Films that contain gallium compared by mean nearest-neighbour distance and surface energy

This table holds calculated values of mean nearest-neighbour distance and surface energy for 8 films that contain gallium. The calculations used PET-OMAD-S and were run in UPET 0.3.1.

| crystal | crystal structure | film | mean nearest-neighbour distance (Å) | surface energy (J/m²) |
|---|---|---|---|---|
| Li3Ga2(11-20) | R-3m | 8.7 Å | 2.623 | 0.732 |
| GaInSbP(11-20) | P3m1 | 8.4 Å | 2.489 | 0.283 |
| GaAlAs2(11-20) | R3m | 4.1 Å | 2.405 | 0.621 |
| AlGa2As2P(010) | Imm2 | 17.8 Å | 2.386 | 0.641 |
| AlGa2AsP2(11-20) | P3m1 | 5.9 Å | 2.355 | 0.859 |
| GaP(10-10) | wurtzite | 13.4 Å | 2.322 | 0.761 |
| GaIn5N6(10-10) | P31m | 10.4 Å | 2.045 | 1.454 |
| ScGaN2(11-20) | P3m1 | 8.5 Å | 1.941 | 1.411 |

The mean nearest-neighbour distance and the surface energy tend to move in opposite directions. Where the mean nearest-neighbour distance is larger, the surface energy is mostly lower. Li3Ga2(11-20) and GaAlAs2(11-20) go against this tendency. Li3Ga2(11-20) has the larger mean nearest-neighbour distance (2.623 Å against 2.405 Å), yet its surface energy, 0.732 J/m², is higher than that of GaAlAs2(11-20), 0.621 J/m².